**Volume per atom, band gap and formation energy of crystals of space group Cmcm**

Let's look at 15 crystals of space group Cmcm. We use VASP with r2SCAN to calculate their volume per atom, band gap and formation energy, and the table sums them up. We work out the mean atomic mass from the formula, so it isn't a result of the calculations.

```
crystal   mean atomic mass (u)  volume per atom (Å³)  band gap (eV)  formation energy (eV/atom)
CaSi                      34.1                  23.8          0.000                     -0.6026
TiSi2                     34.7                  14.2          0.000                     -0.5454
Ga2O3                     37.5                   9.3          2.213                     -1.8348
Fe3NiB2                   41.3                   9.0          0.000                     -0.2291
CrAg2O4                   47.4                  13.8          1.100                     -1.1235
La3NbO7                   56.5                  14.9          3.330                     -3.6467
CaPtO3                    56.6                  11.5          1.565                     -1.8150
LiAg                      57.4                  16.6          0.000                     -0.1359
MgHf2O5                   57.7                  13.1          5.512                     -3.6662
SiGe3                     61.5                  22.0          0.583                      0.0082
BaZnSO                    62.7                  19.5          2.695                     -2.0749
Ca2AuP                    77.0                  26.6          0.000                     -0.9923
Ti2Pd3                    83.0                  15.5          0.000                     -0.6314
Pd3Mo2                   102.2                  15.0          0.000                     -0.0229
GaIn3Te4                 115.6                  32.8          0.273                     -0.3724
```

Averaging the band gap over the 6 crystals that contain oxygen gives 2.736 eV. Over the remaining crystals it gives 0.095 eV. Formation energy and band gap tend to pull in opposite directions here: a higher formation energy usually comes with a smaller band gap.

Take SiGe3 and CaSi. The formation energy of SiGe3 is higher, 0.0082 eV/atom against -0.6026 eV/atom, but its band gap, 0.583 eV, is larger than that of CaSi, 0.000 eV. GaIn3Te4 and Ca2AuP break the pattern too: GaIn3Te4 has the higher formation energy (-0.3724 eV/atom against -0.9923 eV/atom), yet its band gap is larger, 0.273 eV against 0.000 eV.